**Table of Young's modulus, maximum zone-centre phonon frequency without LO shift, Poisson's ratio and transverse speed of sound for crystals that contain manganese**

Each row is one of 8 crystals that contain manganese. The columns hold Young's modulus, maximum zone-centre phonon frequency without LO shift, Poisson's ratio and transverse speed of sound. The values come from MACE-MPA-0 calculations run in MACE.

```
crystal,Young's modulus (GPa),"max. phonon at Γ, no LO shift (cm⁻¹)",Poisson's ratio,transverse speed of sound (km/s)
Mn3Co2NiSi6 (Cmmm),198,407.8,0.281,3.80
Mn2NiPdSb2 (R3m),97,216.5,0.333,2.18
Nb2MnCrP2 (Pmn2_1),258,400.8,0.310,3.65
MnCuHg2 (P4/mmm),57,158.2,0.386,1.30
Mn3FeGe4 (R3),175,249.3,0.229,3.00
MnSnBi (Fmmm),80,163.7,0.246,1.84
Mn2Ni3Rh3 (P-4m2),254,231.9,0.282,3.21
MnFeNi3Pd3 (P2/m),196,241.1,0.305,2.81
```

Where the maximum zone-centre phonon frequency without LO shift is higher, the transverse speed of sound is usually higher too. Mn3FeGe4 and Mn2Ni3Rh3 are one exception to this. The maximum zone-centre phonon frequency without LO shift of Mn3FeGe4 is higher (249.3 cm⁻¹ against 231.9 cm⁻¹). Its transverse speed of sound is lower (3.00 km/s against 3.21 km/s). The maximum zone-centre phonon frequency without LO shift ranges from 158.2 cm⁻¹ for MnCuHg2 to 407.8 cm⁻¹ for Mn3Co2NiSi6.